This memo covers 15 films that contain magnesium. Their density of states near the Fermi level and work function come from PBE calculations run in Quantum ESPRESSO and are given in the table that follows.

| crystal | crystal structure | film | DOS within 0.2 eV of the Fermi level (states/eV per atom) | work function (eV) |
|---|---|---|---|---|
| Mg2Sb3(11-20) | P-3m1 | 4.8 Å | 0.64 | 4.49 |
| MgPtO2(11-20) | R-3m | 7.4 Å | 0.91 | 4.41 |
| Mg4CdAg5(110) | P4/mmm | 7.1 Å | 0.36 | 4.04 |
| Mg2Al5Ni7(110) | – | 14 Å, Mg at the surface | 0.45 | 4.02 |
| MgPb(001) | C2/m | 16.1 Å | 0.40 | 3.93 |
| MgAl(10-10) | R-3m | 5.3 Å | 0.43 | 3.92 |
| MgHfPd(110) | – | 10 Å, Mg at the surface | 0.62 | 3.88 |
| MgIn(110) | P4/mmm | 6.9 Å | 0.60 | 3.84 |
| MgZn(001) | C2/m | 4.6 Å | 0.49 | 3.71 |
| LiMgAgGe(110) | – | 9 Å, Mg at the surface | 0.22 | 3.68 |
| Mg3ScCd2(110) | – | 8 Å, Sc at the surface | 0.76 | 3.43 |
| Mg4ZnPd(100) | C2/m | 10.0 Å | 0.35 | 3.37 |
| LiMg2(10-10) | R32 | 6.3 Å | 0.49 | 3.32 |
| CaMg(100) | Cmmm | 3.9 Å | 0.98 | 3.01 |
| CaMg3Cd2(110) | – | 8 Å, Ca at the surface | 0.50 | 2.49 |

Knowing the density of states near the Fermi level of a crystal in this set does not tell you much about its work function. The 3 crystals that contain cadmium have a mean work function of 3.32 eV. The others average 3.80 eV. The work function spans a range from 2.49 eV for CaMg3Cd2(110) up to 4.49 eV for Mg2Sb3(11-20).